Computed energy above the bulk, mean nearest-neighbour distance and band gap of single layers

This entry collects the energy above the bulk, mean nearest-neighbour distance and band gap of 11 single layers. All values come from r2SCAN+D3(BJ) calculations run in VASP 6.6.1.

```
crystal     energy above the bulk (J/m²)  mean nearest-neighbour distance (Å)  band gap (eV)
Cu2TeS                              0.63                                2.360            0.0
NbWTe2S2                            0.53                                2.525            0.0
WMo3Se4S4                           0.46                                2.444            1.7
HfWSe4                              0.42                                2.575            0.0
CuSnO2                              0.31                                2.000            0.0
ZrSn2Se3S3                          0.29                                2.599            0.7
TeSeO6                              0.26                                1.834            3.2
GaInTeSe                            0.26                                2.634            2.1
In3Se2S                             0.26                                2.594            2.1
GaIn3Se4                            0.26                                2.571            2.0
In4TeSe2S                           0.24                                2.629            1.8
```

- Taking only the 8 crystals that contain selenium, the band gap averages 1.7 eV, whereas the others average 0.0 eV.
- On the whole, the band gap runs against the energy above the bulk. Where the energy above the bulk is higher, the band gap is usually smaller.
- Compare TeSeO6 with In4TeSe2S. The former has the higher energy above the bulk, 0.26 J/m² against 0.24 J/m², but its band gap is larger, 3.2 eV against 1.8 eV.
- WMo3Se4S4 and CuSnO2 likewise run against the tendency, since WMo3Se4S4 combines the higher energy above the bulk of the two, 0.46 J/m² versus 0.31 J/m², with a band gap of 1.7 eV that is larger than the 0.0 eV found for CuSnO2.